This table holds calculated band gap, density and mean nearest-neighbour distance for 14 crystals of space group Cmmm that contain fluorine. The method was PBE, run in CP2K. Bear in mind that the mean atomic mass is not a computed value. The formula fixes it.

```
crystal	band gap (eV)	density (g/cm³)	mean nearest-neighbour distance (Å)	mean atomic mass (u)
Sc2InF9	5.2	3.0	2.04	31
LuSc2F9	5.6	3.4	2.04	36
YSc2F9	6.1	2.7	2.05	29
Sc2BiF9	4.8	3.4	2.06	39
LaSc2F9	5.8	2.8	2.07	33
MgHgF4	2.1	5.7	2.10	50
NaAsF4	2.4	3.2	2.10	29
CuAsF4	0.0	4.2	2.12	36
CuBiF4	0.0	5.9	2.15	58
Ca3ZnF8	5.5	3.0	2.17	28
CaCdF4	4.4	3.9	2.26	38
CaHgF4	2.5	5.1	2.30	53
Cd2SnF6	2.2	5.7	2.42	51
Sr2OF2	2.8	4.3	2.49	46
```

5 crystals in the table contain scandium. Their mean band gap is 5.5 eV. The rest average 2.4 eV. On the whole, a crystal with a larger band gap has a lower density. This is a tendency, not a law. Compare CaCdF4 and NaAsF4. CaCdF4 has the larger band gap, 4.4 eV against 2.4 eV. But its density, 3.9 g/cm³, is higher than the 3.2 g/cm³ of NaAsF4. As a rule, PBE gives slightly large volumes. The densities are then slightly too low.